## Effective electron mass, mean nearest-neighbour distance and minimum direct gap across a set of crystals of three elements

We take 16 crystals of three elements and compare their effective electron mass, mean nearest-neighbour distance and minimum direct gap, calculated with N12 using VASP. The mean atomic mass column comes from the formula alone, not from the calculations.

```
crystal                    electron mass (mₑ)  mean atomic mass (u)  mean nearest-neighbour distance (Å)  minimum direct gap (eV)
BaPdTe (I4_1md)                          0.13                   124                                 2.95                      0.4
Al3BiAs2 (Imm2)                          0.07                    73                                 2.48                      0.6
BaZn3O4 (Cmmm)                           0.33                    50                                 2.09                      0.7
MgHgTe2 (I-42d)                          0.08                   120                                 2.79                      0.8
Ga6AsN5 (P31m)                           0.15                    47                                 1.98                      1.2
MgZn5Te6 (Pmm2)                          0.10                    93                                 2.65                      1.4
MgZn5Se6 (Pmm2)                          0.12                    69                                 2.45                      1.6
KTlO (C2/m)                              0.41                    86                                 2.45                      1.7
BaPdO3 (P6_3/mmc)                        1.09                    58                                 2.17                      1.8
SrSnO3 (I4/mcm)                          0.31                    51                                 2.15                      2.0
BaSiO3 (cubic perovskite)                0.28                    43                                 2.03                      2.1
MgHgS2 (R-3m)                            0.29                    72                                 2.38                      2.1
LuAuO2 (P6_3/mmc)                        0.64                   101                                 2.07                      2.8
MgTiO3 (R3c)                             2.07                    24                                 1.87                      3.6
CaSiO3 (cubic perovskite)                0.42                    23                                 1.92                      5.5
MgSiO3 (R3c)                             0.49                    20                                 1.79                      6.1
```

On the whole, the crystals with a larger minimum direct gap are also the ones with a larger effective electron mass. The trend fails for MgZn5Se6 and BaZn3O4. MgZn5Se6 leads in minimum direct gap, 1.6 eV to 0.7 eV, and yet its effective electron mass of 0.12 mₑ is smaller than the 0.33 mₑ of BaZn3O4.